The table below holds 11 crystals of space group I4mm that contain silicon. Its columns give the lattice parameter a and formation energy. The values come from calculations with PBE in the unnamed plane-wave code.

```json
[
  {"crystal": "CeIrSi3", "a (Å)": 4.241, "formation energy (eV/atom)": -0.8308},
  {"crystal": "VSiGe", "a (Å)": 3.213, "formation energy (eV/atom)": -0.2407},
  {"crystal": "TaMo3Si4Ge4", "a (Å)": 4.657, "formation energy (eV/atom)": -0.2722},
  {"crystal": "LaZnNi2Si", "a (Å)": 4.205, "formation energy (eV/atom)": -0.5325},
  {"crystal": "WSiGe", "a (Å)": 3.286, "formation energy (eV/atom)": -0.1042},
  {"crystal": "LaNi2SiSn", "a (Å)": 4.278, "formation energy (eV/atom)": -0.6319},
  {"crystal": "TaSiGe", "a (Å)": 3.343, "formation energy (eV/atom)": -0.2702},
  {"crystal": "Zr2Hf2Si4SeS3", "a (Å)": 5.016, "formation energy (eV/atom)": -1.1335},
  {"crystal": "LaIrSi3", "a (Å)": 4.300, "formation energy (eV/atom)": -0.8519},
  {"crystal": "LaNi2SiPb", "a (Å)": 4.296, "formation energy (eV/atom)": -0.4760},
  {"crystal": "MoSiGe", "a (Å)": 3.277, "formation energy (eV/atom)": -0.2898}
]
```

Of all crystals in the table, Zr2Hf2Si4SeS3 has the largest lattice parameter a, at 5.016 Å. The smallest lattice parameter a belongs to VSiGe, at 3.213 Å. Look at the lattice parameter a and the formation energy side by side. Where the lattice parameter a is larger, the formation energy is mostly lower.

Compare TaMo3Si4Ge4 with CeIrSi3. The lattice parameter a of TaMo3Si4Ge4 is larger, 4.657 Å against 4.241 Å. But the formation energy of TaMo3Si4Ge4 is higher, -0.2722 eV/atom against -0.8308 eV/atom. TaSiGe and MoSiGe give another counterexample. Here TaSiGe has a larger lattice parameter a than MoSiGe, at 3.343 Å versus 3.277 Å. But the formation energy of TaSiGe is higher, at -0.2702 eV/atom versus -0.2898 eV/atom. Split the table into two groups. The 5 crystals that contain germanium average 3.555 Å in lattice parameter a. The rest average 4.389 Å.